Below, density of states near the Fermi level and maximum atomic spin moment for 6 crystals that contain oxygen. All of it was calculated in VASP 6.6.1 at the AM05 level. The atoms sit where a prior PBEsol relaxation put them. Calculations of this kind cannot show whether each of these crystals can be made, and some of them exist only on paper.

\begin{tabular}{lrrr}
\hline
crystal & structure & DOS within 0.2 eV of the Fermi level (states/eV per atom) & max. spin moment of an atom (μB) \\
\hline
FeBO3 & R-3c & 0.64 & 3.89 \\
Ba2SrRuO6 & R-3 & 0.57 & 1.22 \\
BiVO4 & P4/mmm & 0.46 & 1.01 \\
V2SnPbO6 & Fm-3m & 0.35 & 0.28 \\
Ba2NbFeO6 & P4/mmm & 0.26 & 3.32 \\
InCuSn2O6 & Pmm2 & 0.24 & 0.17 \\
\hline
\end{tabular}

Looking at maximum atomic spin moment, the range runs from 0.17 μB for InCuSn2O6 up to 3.89 μB for FeBO3. Sort by density of states near the Fermi level and the maximum atomic spin moment mostly climbs along, though a few crystals step out of line. Compare BiVO4 and Ba2NbFeO6. The density of states near the Fermi level of BiVO4 is higher (0.46 states/eV per atom against 0.26 states/eV per atom), but its maximum atomic spin moment is smaller (1.01 μB against 3.32 μB).